**Comparison of crystals of space group Cm by calculated band gap and volume per atom**

Listed below are the band gap and volume per atom of 10 crystals of space group Cm, as calculated with PBEsol in GPAW.

```
crystal	band gap (eV)	volume per atom (Å³)
SiGe4C	0.00	18.872
Ta2Nb3N5	0.00	10.619
Cd4TeS3	0.36	26.716
Na3AuH4O4	0.17	10.290
TaV3B4	0.00	9.537
NbN	0.00	11.603
Zn2BeHg3S6	0.54	21.314
HgPb4SeS4	0.44	25.921
WMo2Si5Ge	0.00	13.595
Bi4Te3S3	0.47	29.103
```

For the remaining crystals the mean band gap is 0.03 eV, whereas for the 4 crystals that contain sulfur it is 0.45 eV. A broad positive relation between volume per atom and band gap is seen: the crystals with a larger volume per atom mostly show a larger band gap. The tendency does not hold for SiGe4C and Na3AuH4O4. With a volume per atom of 18.872 Å³, SiGe4C exceeds Na3AuH4O4 (10.290 Å³), but its band gap, 0.00 eV, is smaller than that of Na3AuH4O4, 0.17 eV.